Using SIESTA and PBEsol, I worked out the surface energy, work function and density of states near the Fermi level of 11 films with (10-10) faces. The results are gathered in the table.

```
crystal           crystal structure    film  surface energy (J/m²)  work function (eV)  DOS within 0.2 eV of the Fermi level (states/eV per atom)
Al5Mo(10-10)                 P6_322   8.5 Å                   2.23               3.937                                                        0.5
TaMoN2(10-10)                 P-3m1   9.9 Å                   2.42               4.126                                                        0.4
AuPt(10-10)                    R-3m   6.5 Å                   1.84               5.719                                                        0.9
Zr3CN2(10-10)                 P-3m1   8.5 Å                   3.09               3.124                                                        0.3
BaCu4As2(10-10)                R-3m   6.0 Å                   1.13               3.164                                                        0.4
Al2In(10-10)              CdI2 type   8.0 Å                   0.69               3.789                                                        0.5
CrAg2O2(10-10)                P-3m1  10.1 Å                   1.28               4.389                                                        0.3
Ru(10-10)                       hcp  18.6 Å                   3.59               4.653                                                        1.0
Ti3Nb3Bi2(10-10)                R32  10.8 Å                   1.72               3.342                                                        1.0
Pd(10-10)                       hcp   9.4 Å                   1.77               5.278                                                        2.2
CsC8(10-10)                  P6/mmm   4.3 Å                   2.80               4.181                                                        0.2
```

I looked for a link between the work function and the surface energy in these crystals and did not find a clear one. Ru(10-10) has the highest surface energy here (3.59 J/m²), while Al2In(10-10) sits at the other end with 0.69 J/m².